### Crystals of space group Cm that contain carbon and their calculated mean nearest-neighbour distance and density

Table 1 gives calculated values of mean nearest-neighbour distance and density for 11 crystals of space group Cm that contain carbon. The calculations used r2SCAN and were run in VASP. The mean atomic mass requires no calculation beyond the formula of each crystal.

```
crystal      mean nearest-neighbour distance (Å)  density (g/cm³)  mean atomic mass (u)
W2MoC3                                      2.20             13.3                    83
Si4GeSn2C3                                  2.04              4.6                    46
Si6GeSn3C2                                  2.17              4.6                    52
Zr5HfC3N3                                   2.30              7.9                    59
Si5Ge2Sn2C                                  2.24              4.3                    54
ZrSi2Ge2C                                   2.11              4.7                    51
Ta2VW3C6                                    2.18             13.5                    86
Ta2W4C3N3                                   2.19             15.4                    98
Si3C                                        1.96              2.6                    24
Si3Ge2Sn3C4                                 2.06              5.3                    53
Si3Ge5C2                                    2.08              4.6                    47
```

Crystals with a larger mean nearest-neighbour distance tend to have a higher mean atomic mass. Zr5HfC3N3 runs against this tendency when compared with Ta2W4C3N3. Its mean nearest-neighbour distance is larger, with 2.30 Å as opposed to 2.19 Å. Its mean atomic mass, however, is lower, with 59 u as opposed to 98 u. A further exception is Si5Ge2Sn2C, which has a larger mean nearest-neighbour distance than Ta2VW3C6 (2.24 Å against 2.18 Å). Its mean atomic mass, however, is lower, at 54 u against 86 u. Si6GeSn3C2 and Ta2VW3C6 have nearly the same mean nearest-neighbour distance, 2.17 Å and 2.18 Å. Their mean atomic masses differ clearly, at 52 u and 86 u.